We calculate the density, density of states near the Fermi level and volume per atom of 16 crystals of two elements with PBEsol in GPAW 26.7.0 and collect the values in the table below.

```
crystal               density (g/cm³)  DOS within 0.2 eV of the Fermi level (states/eV per atom)  volume per atom (Å³)
AuPt (Pm)                      20.191                                                      0.834                16.121
ZrHf (P-3m1)                   10.271                                                      0.913                22.055
Hf3B2 (P4/mbm)                 12.957                                                      0.885                14.280
Si7C (Cm)                       2.507                                                      0.104                17.273
Be2Si (antifluorite)            2.085                                                      0.141                12.242
W7Mo (Pm-3)                    18.071                                                      0.326                15.884
AlMo3 (R-3m)                    8.654                                                      0.833                15.103
SrSi2 (I4_1/amd)                3.589                                                      0.274                22.177
Ge3Pb (P-4m2)                   6.540                                                      0.115                26.985
SrCd (CsCl type)                5.273                                                      0.686                31.494
V3Te4 (C2/m)                    7.486                                                      0.746                21.016
SbTe3 (R3m)                     6.994                                                      0.638                29.947
Si5C3 (Amm2)                    2.981                                                      0.245                12.287
ZrH2 (I4/mmm)                   5.812                                                      0.195                 8.879
InS (NiAs type)                 5.609                                                      0.323                21.742
Mg5In3 (P3m1)                   4.173                                                      0.427                23.177
```

The table shows a tendency for the density to increase with the density of states near the Fermi level. Compare SrSi2 with Ge3Pb: SrSi2 has the higher density of states near the Fermi level (0.274 states/eV per atom versus 0.115 states/eV per atom) but the lower density (3.589 g/cm³ versus 6.540 g/cm³). The 4 crystals that contain silicon have a mean density of 2.790 g/cm³, the others one of 9.336 g/cm³. W7Mo and InS have nearly the same density of states near the Fermi level (0.326 states/eV per atom and 0.323 states/eV per atom) but clearly different densities (18.071 g/cm³ and 5.609 g/cm³). AuPt has the highest density in the table, 20.191 g/cm³, and Be2Si the lowest, 2.085 g/cm³.